Calculations with SevenNet-0+D3(BJ) in SevenNet gave the volume per atom and maximum zone-centre phonon frequency without LO shift of 12 crystals of four elements, which are collected in this table.

| crystal | structure | volume per atom (Å³) | max. phonon at Γ, no LO shift (cm⁻¹) |
|---|---|---|---|
| NaMgHCl2 | P2/m | 17.412 | 1957.62 |
| Sr2ZrHfO6 | Amm2 | 14.308 | 785.27 |
| MgZnRh4O8 | F-43m | 11.339 | 556.81 |
| KLaHf2O6 | Amm2 | 13.858 | 765.95 |
| LaYAl2O6 | P-3m1 | 12.676 | 870.92 |
| Y2GaInO6 | P-6m2 | 13.516 | 681.81 |
| PrBiS2Cl2 | P4mm | 23.117 | 310.14 |
| ZrSi2GeO8 | Cmm2 | 9.587 | 879.10 |
| YGa2InO6 | P-3m1 | 12.187 | 669.29 |
| AlInCu2O4 | P2/m | 11.938 | 686.63 |
| MgZnAl4O8 | F-43m | 9.546 | 747.52 |
| HfSi2GeO8 | I-4m2 | 10.180 | 1049.34 |

Within this table, no clear connection was found between the maximum zone-centre phonon frequency without LO shift of a crystal and its volume per atom. Of the crystals in the table, PrBiS2Cl2 had the largest volume per atom, at 23.117 Å³, and MgZnAl4O8 the smallest, at 9.546 Å³.